# Minimum direct gaps across crystals that contain germanium

Tabulated are calculated minimum direct gaps (MS2, GPAW 26.7.0) for 9 crystals that contain germanium. Geometries come from an earlier relaxation with PBE. Mean atomic masses are taken from the formulas rather than computed.

```
crystal          mean atomic mass (u)  minimum direct gap (eV)
GeSnO4 (I4_1md)                  42.6                    1.123
GeSiC2 (R3m)                     31.2                    2.271
GeSiC2 (I-42d)                   31.2                    1.754
GeSiC2 (P-4m2)                   31.2                    2.056
SiGe (P-3m1)                     50.4                    0.476
SiGeO4 (I-4)                     27.5                    5.085
Si5Ge6Sn (P3m1)                  57.9                    0.158
GeO2 (rutile)                    34.9                    1.474
GeO2 (Pa-3)                      34.9                    0.915
```

Crystals with a higher mean atomic mass mostly have a smaller minimum direct gap. The trend does not hold for GeSnO4 and GeO2 (Pa-3): with a higher mean atomic mass (42.6 u against 34.9 u), GeSnO4 has a larger minimum direct gap (1.123 eV against 0.915 eV). Extremes of minimum direct gap: SiGeO4 at 5.085 eV and Si5Ge6Sn at 0.158 eV.